### Computed mean nearest-neighbour distance and surface energy of films with (110) faces

For 9 films with (110) faces, we calculated the mean nearest-neighbour distance and surface energy with MACE-MPA-0 in MACE, and the results are collected below.

| crystal | crystal structure | film | mean nearest-neighbour distance (Å) | surface energy (J/m²) |
|---|---|---|---|---|
| MoSiGe(110) | C2/m | 6.0 Å | 2.5654 | 1.88 |
| ScS(110) | rock salt | 7.3 Å | 2.5443 | 0.87 |
| AlPd(110) | P2_13 | 3.4 Å | 2.4813 | 1.48 |
| ZnCdO2(110) | P4/mmm | 9.2 Å | 2.2033 | 0.37 |
| CdO(110) | zinc blende | 10.9 Å | 2.1839 | 0.71 |
| TaC(110) | rock salt | 4.8 Å | 2.1772 | 2.85 |
| Mg2ZnCdO4(110) | P4mm | 4.4 Å | 2.0771 | 0.64 |
| TiN(110) | rock salt | 10.3 Å | 2.0657 | 2.58 |
| InAlN2(110) | I-42d | 4.9 Å | 1.8980 | 1.77 |

Across these crystals, the mean nearest-neighbour distance and the surface energy do not appear to be related in any obvious way. The mean nearest-neighbour distance of CdO(110) and of TaC(110) is nearly identical, at 2.1839 Å and 2.1772 Å, yet the surface energy is 0.71 J/m² for CdO(110) and 2.85 J/m² for TaC(110). MoSiGe(110) has the largest mean nearest-neighbour distance in the table, at 2.5654 Å, while InAlN2(110) has the smallest mean nearest-neighbour distance, at 1.8980 Å.